# Summary of effective electron mass, formation energy and volume per atom across crystals that contain aluminium

This table holds effective electron mass, formation energy and volume per atom of 12 crystals that contain aluminium, each computed with PBE using VASP. Whether every crystal here can actually be made is not settled by calculations of this kind. Some are known only on paper.

```
crystal              electron mass (mₑ)  formation energy (eV/atom)  volume per atom (Å³)
AlGa2As3 (Cm)                      0.03                       -0.39                23.675
Al3InAs4 (P-43m)                   0.09                       -0.41                24.887
AlGaIn2S6 (Cm)                     0.17                       -0.64                21.680
Al3GaIn2P5N (P31m)                 0.18                       -0.41                20.317
Al3GaIn2N6 (P3m1)                  0.18                       -0.65                12.551
YAl4GaN6 (Cm)                      0.29                       -1.17                11.946
AlGa3Ag4O8 (P-3m1)                 0.34                       -1.42                12.223
LaAl2BiO6 (Imm2)                   0.38                       -2.69                11.157
AlH3O3 (P2_12_12_1)                0.41                       -1.75                 6.869
Sc3AlInN5 (R3m)                    0.48                       -1.25                11.229
AlAsO4 (P3_121)                    0.53                       -1.98                14.580
SrTiAl2O6 (P-3m1)                  3.43                       -2.76                11.620
```

The formation energy spans -2.76 eV/atom (SrTiAl2O6) to -0.39 eV/atom (AlGa2As3). The formation energy tends to fall as the effective electron mass rises, with some exceptions. Not every pair follows this. For Sc3AlInN5 the effective electron mass is 0.48 mₑ, for LaAl2BiO6 it is 0.38 mₑ, yet the formation energy of Sc3AlInN5, at -1.25 eV/atom, is higher than the -2.69 eV/atom of LaAl2BiO6. The 5 crystals that contain oxygen have a mean formation energy of -2.12 eV/atom. The others average -0.70 eV/atom.